Calculations with PBE+D3(BJ) in GPAW 26.7.0 supply the effective hole mass, mean nearest-neighbour distance and effective electron mass of 18 crystals of space group Cm, which the following table sets side by side. Unlike the other columns, the mean atomic mass needs no calculation beyond the formula itself.

```
crystal,mean atomic mass (u),hole mass (mₑ),mean nearest-neighbour distance (Å),electron mass (mₑ)
HfSn3Se3S5,78,0.438,2.60,0.5
In6TeSe2S3,89,0.153,2.61,0.1
Ga3In3Te2Se4,94,0.133,2.57,0.1
AlGa3Te2Se2,81,0.210,2.51,0.1
W3MoSe2S6,83,0.691,2.42,0.6
Ga3In3Se4S2,78,0.198,2.48,0.1
Al4Sb2AsP,57,0.222,2.47,0.1
Ga2In2Se3S,80,0.195,2.48,0.1
Bi2IBr,156,0.514,3.02,0.2
Ga6SeS5,55,0.349,2.37,0.2
Ga3InSe4,80,0.173,2.50,0.1
Si2Se3S,54,1.339,2.23,0.7
Bi2I3Br3,130,0.835,2.96,0.4
GaIn5Se5S,89,0.155,2.58,0.1
YBi2SbS6,82,0.930,2.67,0.3
AlIn2As2P,73,0.125,2.46,0.1
Ga8Se5S3,66,0.292,2.41,0.1
In6TeSe4S,97,0.139,2.68,0.1
```

The largest effective hole mass belongs to Si2Se3S (1.339 mₑ) and the smallest to AlIn2As2P (0.125 mₑ). Where the effective electron mass is larger, the effective hole mass tends to be larger too. Compare HfSn3Se3S5 with YBi2SbS6. The effective electron mass is larger for HfSn3Se3S5, 0.5 mₑ against 0.3 mₑ, and still the effective hole mass of HfSn3Se3S5 is smaller: 0.438 mₑ against 0.930 mₑ.